# Lattice parameter b and lattice parameter c computed for crystals of space group P1

We calculate the lattice parameter b and lattice parameter c of 8 crystals of space group P1 with optB88-vdW in SIESTA, and the following table reports the results.

| crystal | b (Å) | c (Å) |
|---|---|---|
| TaNbO5 | 6.81 | 8.64 |
| CdAg2HgAs2S6 | 6.68 | 7.81 |
| YTaBr7Cl | 6.48 | 7.78 |
| YTaIBr7 | 6.71 | 7.76 |
| YTaBr7F | 6.41 | 7.69 |
| W3Te4S2 | 5.99 | 7.29 |
| Mg4SiGe2SnN8 | 5.63 | 6.73 |
| Ta2NbW3C5 | 5.42 | 5.43 |

As a rule, though not without exception, the crystals with the larger lattice parameter b also show the larger lattice parameter c. One exception concerns YTaIBr7 and CdAg2HgAs2S6: YTaIBr7 has the larger lattice parameter b, 6.71 Å compared with 6.68 Å, but its lattice parameter c, 7.76 Å, is smaller than the 7.81 Å of CdAg2HgAs2S6. TaNbO5 shows the largest lattice parameter b in the table (6.81 Å), while Ta2NbW3C5 shows the smallest (5.42 Å).